### The mean nearest-neighbour distance and density of states near the Fermi level of crystals of space group R-3m that contain nitrogen from calculation

Listed below are the mean nearest-neighbour distance and density of states near the Fermi level of 8 crystals of space group R-3m that contain nitrogen. All values were calculated with r2SCAN+rVV10 in VASP 6.6.1.

```
crystal,mean nearest-neighbour distance (Å),DOS within 0.2 eV of the Fermi level (states/eV per atom)
TaV3N4,2.0813,0.7
Mo2N,2.1450,0.5
TaMo3N4,2.1631,0.6
TaNb3N4,2.2007,0.5
Zr3TaN4,2.2509,0.3
Ca2N,2.4205,0.3
Sr2N,2.5983,0.3
Ba2N,2.7394,0.5
```

Where the mean nearest-neighbour distance is larger, the density of states near the Fermi level is mostly lower. One exception is Ba2N, whose mean nearest-neighbour distance (2.7394 Å) is larger than that of Zr3TaN4 (2.2509 Å) while its density of states near the Fermi level (0.5 states/eV per atom) is higher than that of Zr3TaN4 (0.3 states/eV per atom). The mean nearest-neighbour distance is largest for Ba2N (2.7394 Å) and smallest for TaV3N4 (2.0813 Å). For Ca2N 2.4205 Å, Sr2N 2.5983 Å, Ba2N 2.7394 Å, where only one element changes down a group, each step increases the mean nearest-neighbour distance.